# Crystals of two elements: density of states near the Fermi level and Fermi velocity

The table lists the density of states near the Fermi level and Fermi velocity of 8 crystals of two elements, calculated with MS2 in VASP 6.6.1. All structures had been relaxed with r2SCAN prior to these calculations. The mean atomic masses listed are formula-based values, not calculation results.

| crystal | mean atomic mass (u) | DOS within 0.2 eV of the Fermi level (states/eV per atom) | mean Fermi velocity (×10⁵ m/s) |
|---|---|---|---|
| MoN (NiAs type) | 55 | 0.46 | 7.06 |
| PdSi (P4/nmm) | 67 | 0.24 | 7.39 |
| NaSb (rock salt) | 72 | 1.09 | 5.13 |
| TiPd (P4/nmm) | 77 | 1.11 | 2.54 |
| InSb (rock salt) | 118 | 0.63 | 9.93 |
| TiHg (P4/nmm) | 124 | 0.75 | 3.68 |
| La3Tl (Cu3Au type) | 155 | 1.36 | 2.90 |
| Pt2Mo (Immm) | 162 | 0.61 | 5.40 |

The highest Fermi velocity is found for InSb, the lowest Fermi velocity for TiPd. In most cases the density of states near the Fermi level is lower where the Fermi velocity is higher. For InSb and MoN the trend does not hold: InSb has the higher Fermi velocity (9.93 ×10⁵ m/s, 7.06 ×10⁵ m/s for MoN), and its density of states near the Fermi level of 0.63 states/eV per atom is higher than the 0.46 states/eV per atom of MoN.